Calculated values of minimum direct gap and density for 14 crystals of space group P4/mmm follow. Method: LDA, program: SIESTA. The column of mean atomic mass was taken from the formulas, not computed.

```
crystal,minimum direct gap (eV),density (g/cm³),mean atomic mass (u)
MgZn3O4,3.0,6.39,36
CaZr2PbO6,2.9,6.40,53
SrHfAl2O6,2.8,7.18,42
ZrHfPb2O6,2.4,9.45,78
GaAlN2,2.2,5.95,31
Li2TaNbO6,1.9,5.36,38
InBi2BrO4,1.7,8.58,85
GaHF2,1.6,3.75,27
Sr2ScTaO6,1.2,6.46,50
Cs2TaNbO6,1.2,7.86,64
ZrPbSeO2,1.1,7.46,82
K2TaSbO6,1.1,6.38,48
HfSnO4,0.7,9.34,60
Sc3InN4,0.1,5.61,38
```

Minimum direct gap and mean atomic mass look unrelated across these entries. Of all entries, MgZn3O4 reaches the largest minimum direct gap (3.0 eV), while Sc3InN4 has the smallest (0.1 eV).